**Minimum direct gaps in a set of crystals of space group R-3c**

What follows is a table of minimum direct gaps for 9 crystals of space group R-3c, computed with HSE06@PBE in GPAW. For the structures themselves, a prior relaxation with r2SCAN was used. Mean atomic masses are taken from the formulas rather than calculated.

```
crystal,mean atomic mass (u),minimum direct gap (eV)
CaCO3,20,7.40
Al2O3,20,8.12
CaSiO3,23,5.61
ZnCO3,25,6.86
SrCO3,30,6.70
YAlO3,33,7.03
InF3,43,6.39
In2O3,56,2.64
InBr3,89,2.01
```

Crystals with a higher mean atomic mass mostly have a smaller minimum direct gap, though not in every case. Against the tendency, YAlO3 and CaSiO3 stand the other way round in minimum direct gap: YAlO3 has the higher mean atomic mass (33 u vs. 23 u), but a minimum direct gap of 7.03 eV, which is larger than 5.61 eV. If you take the 3 crystals that contain indium, their minimum direct gap averages 3.68 eV, while the rest come to 6.95 eV.